Volumes per atom of crystals of three elements

We used UPET with PET-OMat-S+D3(BJ) to calculate the volumes per atom of 13 crystals of three elements, and the table summarizes what came out. Unlike the other columns, the mean atomic mass comes straight from the chemical formula and was not calculated.

| crystal | structure | volume per atom (Å³) | mean atomic mass (u) |
|---|---|---|---|
| Si3Ge3N8 | Imm2 | 9.109 | 29.6 |
| MgGeO3 | Cm | 10.930 | 29.0 |
| KCuH3 | I4/mcm | 11.068 | 21.1 |
| Zn3CdO4 | Pmm2 | 13.109 | 46.6 |
| GaIn2N3 | P3m1 | 14.337 | 56.9 |
| CsAlF4 | P4/mmm | 15.323 | 39.3 |
| BiAs3Te3 | Cm | 27.012 | 116.6 |
| K4NaCl5 | C2/m | 28.817 | 35.7 |
| Zr2Br5Cl3 | P1 | 30.897 | 68.8 |
| RbKCl2 | R-3m | 33.169 | 48.9 |
| ZnHg4Te5 | R3m | 33.761 | 150.6 |
| HgPbSe2 | P-6m2 | 33.852 | 141.4 |
| LaAsI6 | R3 | 41.055 | 121.9 |

The mean atomic mass and the volume per atom broadly rise together: a higher mean atomic mass usually comes with a larger volume per atom. GaIn2N3 and K4NaCl5 go against this tendency: with a mean atomic mass of 56.9 u, GaIn2N3 exceeds K4NaCl5 (35.7 u) in this respect, yet its volume per atom, 14.337 Å³, is smaller than that of K4NaCl5, 28.817 Å³. Averaged over the 3 crystals that contain chlorine, the volume per atom is 30.961 Å³, whereas the remaining crystals average 20.956 Å³.